## Crystals of three elements: minimum direct gap and mean nearest-neighbour distance

The table below lists the minimum direct gap and mean nearest-neighbour distance of 9 crystals of three elements, calculated with PBEsol in VASP. The mean atomic mass is obtained from the formula of each compound and is therefore not an outcome of the calculations.

| crystal | structure | minimum direct gap (eV) | mean nearest-neighbour distance (Å) | mean atomic mass (u) |
|---|---|---|---|---|
| Ga2PbO4 | Cc | 3.5 | 1.9054 | 58.66 |
| Al3GaH12 | R-3m | 3.1 | 1.7254 | 10.17 |
| Y3NbO7 | Pnma | 3.0 | 2.0815 | 42.87 |
| MgWN2 | P6_3/mmc | 1.7 | 2.1263 | 59.04 |
| Al5As3P2 | Cm | 1.7 | 2.4054 | 42.16 |
| CsLiSe2 | P6_3/mmc | 1.4 | 2.8906 | 74.45 |
| Ga6AsN5 | P31m | 1.0 | 1.9909 | 46.94 |
| Zn4S3O | Cm | 0.7 | 2.1522 | 46.71 |
| GaC2N | P222_1 | 0.6 | 1.6786 | 26.94 |

For the crystals considered here, the mean nearest-neighbour distance and the minimum direct gap vary largely independently of each other. Among the entries, Ga2PbO4 has the largest minimum direct gap, at 3.5 eV, and GaC2N has the smallest minimum direct gap, at 0.6 eV. A comparison of group means shows that the 3 crystals that contain nitrogen average 1.1 eV in minimum direct gap, and the others 2.2 eV.